Computed values: volume per atom and formation energy of crystals of space group Pnma

Below are 16 crystals of space group Pnma. For each, the volume per atom and formation energy were calculated. The calculations used MACE-MPA-0 in MACE.

| crystal | volume per atom (Å³) | formation energy (eV/atom) |
|---|---|---|
| MgZrO3 | 11.9 | -3.133 |
| Cs3ClO | 36.8 | -1.479 |
| Na2O | 13.8 | -1.239 |
| Ag3PO4 | 14.8 | -1.205 |
| CsI3 | 53.7 | -1.031 |
| ThSi | 23.9 | -0.708 |
| IrSi | 14.4 | -0.706 |
| TaNiB2 | 9.5 | -0.647 |
| CoP | 11.3 | -0.596 |
| MnB | 8.0 | -0.550 |
| MnCoSi | 12.0 | -0.480 |
| TaSi | 15.1 | -0.442 |
| HfMoC | 14.0 | -0.411 |
| HfCrC | 13.0 | -0.291 |
| FeCo2B | 9.6 | -0.223 |
| MoSiGe | 15.0 | -0.220 |

CsI3 has the largest volume per atom in the table, at 53.7 Å³. MnB has the smallest, at 8.0 Å³. The table shows no clear relation between the volume per atom and the formation energy.